For 11 crystals of space group P-3m1, the band gaps were calculated with LDA using Quantum ESPRESSO, and the results are collected in the table. Structural relaxation had been carried out earlier with r2SCAN, and the relaxed structures were used as given. No calculation was needed for the mean atomic mass, which followed from the formula.

| crystal | band gap (eV) | mean atomic mass (u) |
|---|---|---|
| CoPdSn2 | 0.0 | 100.7 |
| HfTaMoC3 | 0.0 | 81.9 |
| Hf4Nb2CN5 | 0.0 | 81.8 |
| KIrS2 | 1.1 | 73.9 |
| NaIrS2 | 0.9 | 69.8 |
| CaMg2Sb2 | 0.8 | 66.4 |
| LiIrS2 | 1.0 | 65.8 |
| Zr3CN2 | 0.0 | 52.3 |
| CaMg2As2 | 1.2 | 47.7 |
| K2IrF6 | 0.0 | 42.7 |
| YAl5N6 | 0.2 | 25.7 |

Along LiIrS2 1.0 eV, NaIrS2 0.9 eV, KIrS2 1.1 eV, where only one element changed, going down its group, the band gap showed no steady rise or fall. No clear connection between the band gap and the mean atomic mass was found in this set.